# Table of volume per atom, maximum zone-centre phonon frequency without LO shift and density for crystals that contain oxygen

The following table holds the volume per atom, maximum zone-centre phonon frequency without LO shift and density of 6 crystals that contain oxygen. The values come from calculations in GPAW with PBE. The densities here are probably slightly too low, since PBE usually gives volumes slightly larger than measured.

| crystal | structure | volume per atom (Å³) | max. phonon at Γ, no LO shift (cm⁻¹) | density (g/cm³) |
|---|---|---|---|---|
| Zr2GeO6 | C222 | 22.6 | 946.2 | 2.9 |
| RbIO4 | F-43m | 26.0 | 800.6 | 2.9 |
| SrSnO3 | cubic perovskite | 13.8 | 655.1 | 6.1 |
| ScInO3 | P6_3/mmc | 13.1 | 615.5 | 5.3 |
| MgCdSn2O6 | R3 | 12.5 | 592.9 | 6.3 |
| Ba2TeO | P3m1 | 40.2 | 313.7 | 4.3 |

Crystals with a higher density tend to have a smaller volume per atom. Ba2TeO and Zr2GeO6 depart from this tendency. The density of Ba2TeO is higher (4.3 g/cm³ against 2.9 g/cm³), but its volume per atom is larger (40.2 Å³ against 22.6 Å³). The comparison of Ba2TeO and Zr2GeO6 is decided by atomic mass. The atoms of Ba2TeO average 105 u, those of Zr2GeO6 39 u. Divided by the volume per atom, this still gives Ba2TeO the higher density, although its volume per atom is larger. In the table, the volume per atom of Ba2TeO (40.2 Å³) is the largest, and that of MgCdSn2O6 (12.5 Å³) the smallest.